### Maximum gap near the Fermi level and maximum atomic spin moment of point defects in crystals that contain zinc

The table lists maximum gap near the Fermi level and maximum atomic spin moment for 9 point defects in crystals that contain zinc. All values were calculated with PBEsol in SIESTA. The crystal structures had been relaxed with a different method, r2SCAN, before these calculations.

| crystal | crystal structure | defect | max. gap near the Fermi level (eV) | max. spin moment of an atom (μB) |
|---|---|---|---|---|
| Cu2ZnSnS4 | I-4 | W-doped, cell of 32 atoms | 0.21 | 1.33 |
| ScZnGaO4 | R3m | P-doped, cell of 28 atoms | 0.70 | 0.59 |
| ZnSe | wurtzite | Pd-doped, cell of 36 atoms | 0.80 | 0.84 |
| ZnSnP2 | I-42d | Mg-doped, cell of 40 atoms | 0.95 | 0.00 |
| ZnS | P6_3mc | Ni-doped, cell of 32 atoms | 1.40 | 1.27 |
| ScZnInO4 | R3m | Zn vacancy, cell of 27 atoms | 1.77 | 0.55 |
| MgZn2O3 | R3 | Zn vacancy (site 2 of 2), cell of 23 atoms | 1.85 | 0.40 |
| MgZnO2 | C2/m | Zn vacancy (site 1 of 2), cell of 23 atoms | 2.50 | 0.22 |
| KZnF3 | cubic perovskite | F interstitial, cell of 36 atoms | 4.41 | 0.07 |

Where the maximum gap near the Fermi level is larger, the maximum atomic spin moment is usually smaller. The trend is not followed by the Zn vacancy in MgZn2O3 and Mg-doped ZnSnP2. The maximum gap near the Fermi level of the Zn vacancy in MgZn2O3 is larger (1.85 eV, against 0.95 eV for Mg-doped ZnSnP2), while the maximum atomic spin moment of the Zn vacancy in MgZn2O3, at 0.40 μB, is larger than the 0.00 μB of Mg-doped ZnSnP2. Another exception is given by Ni-doped ZnS and P-doped ScZnGaO4. The maximum gap near the Fermi level of Ni-doped ZnS is larger, at 1.40 eV against 0.70 eV, but its maximum atomic spin moment of 1.27 μB is larger than that of P-doped ScZnGaO4, which is 0.59 μB. The largest maximum atomic spin moment is found for W-doped Cu2ZnSnS4 (1.33 μB), the smallest for Mg-doped ZnSnP2 (0.00 μB).